For 16 films with (010) faces, the surface energy, electron affinity and minimum direct gap were calculated with PBE using VASP and are given below.

```
crystal	crystal structure	film	surface energy (J/m²)	electron affinity (eV)	minimum direct gap (eV)
Ba2PdO3(010)	Immm	8.3 Å	0.789	2.87	0.29
KSb(010)	P2_1/c	7.1 Å	0.286	2.92	0.34
BiSb(010)	P2_1/m	6.7 Å	0.382	4.28	0.54
BaGa2As2(010)	P2_1/c	10.1 Å	0.724	3.45	0.80
Al5GaSb6(010)	Cm	13.2 Å	0.559	4.04	1.14
Sc3In2N5(010)	Immm	6.9 Å	0.942	2.79	1.21
HfSnO4(010)	Cmmm	10.3 Å	1.214	5.75	1.29
In3AsPN(010)	Cm	4.0 Å	0.417	3.76	1.76
Al2Ga2InAs5(010)	Cm	4.1 Å	0.463	3.62	1.78
AlInO3(010)	Cc	9.2 Å	1.156	4.54	2.02
YAl3N4(010)	Cm	6.6 Å	1.202	2.40	2.07
KScBr4(010)	Cmmm	15.9 Å	0.031	4.41	2.25
TaNbO5(010)	P2_1/m	5.8 Å	0.613	3.85	2.51
CaMgC4(010)	Cm	3.7 Å	0.258	3.49	3.30
PbF2(010)	Pnma	7.8 Å	0.196	2.33	4.39
BaF2(010)	Pnma	6.2 Å	0.471	1.06	5.57
```

The surface energy varies without a discernible dependence on the minimum direct gap. Among these crystals, the surface energy of HfSnO4(010) is highest, at 1.214 J/m². That of KScBr4(010) is lowest, at 0.031 J/m². Averaged over the 4 crystals that contain oxygen, the surface energy is 0.943 J/m². The remaining crystals average 0.494 J/m².